**Table of change in volume per atom, maximum gap near the Fermi level and distance to the site's neighbours for point defects in crystals that contain oxygen**

With VASP, the change in volume per atom, maximum gap near the Fermi level and distance to the site's neighbours were computed at the r2SCAN level for 8 point defects in crystals that contain oxygen, which are collected in the following table.

<table>
<tr><th>crystal</th><th>crystal structure</th><th>defect</th><th>change in volume (%)</th><th>max. gap near the Fermi level (eV)</th><th>mean distance to neighbours (Å)</th></tr>
<tr><td>NbPO5</td><td>P4/nmm</td><td>V-doped, cell of 28 atoms</td><td>-1.456</td><td>2.0</td><td>1.836</td></tr>
<tr><td>ZnO</td><td>wurtzite</td><td>12.5% Al</td><td>-0.151</td><td>1.3</td><td>1.800</td></tr>
<tr><td>Ta2O5</td><td>C2/c</td><td>5% N</td><td>0.782</td><td>1.8</td><td>1.982</td></tr>
<tr><td>Mg3ZnO4</td><td>Pm-3m</td><td>Al-doped, cell of 32 atoms</td><td>0.797</td><td>2.7</td><td>1.940</td></tr>
<tr><td>NbInO4</td><td>P2/c</td><td>Sn-doped, cell of 24 atoms</td><td>1.333</td><td>3.7</td><td>2.068</td></tr>
<tr><td>Ca4As2O</td><td>I4/mmm</td><td>10% Sn</td><td>1.600</td><td>0.8</td><td>3.249</td></tr>
<tr><td>Mg2ZnO3</td><td>P-3m1</td><td>Ga-doped, cell of 24 atoms</td><td>2.110</td><td>3.2</td><td>2.156</td></tr>
<tr><td>RbLiTa2O6</td><td>Pmm2</td><td>16.7% F</td><td>2.952</td><td>2.5</td><td>2.278</td></tr>
</table>

- For most crystals in the table, a larger change in volume per atom is accompanied by a larger distance to the site's neighbours.
- An exception to this tendency is ZnO with 12.5% Al: its change in volume per atom is larger than that of V-doped NbPO5 (-0.151 % against -1.456 %), yet its distance to the site's neighbours is smaller (1.800 Å against 1.836 Å).
- The largest change in volume per atom in the table is found for RbLiTa2O6 with 16.7% F (2.952 %), the smallest for V-doped NbPO5 (-1.456 %).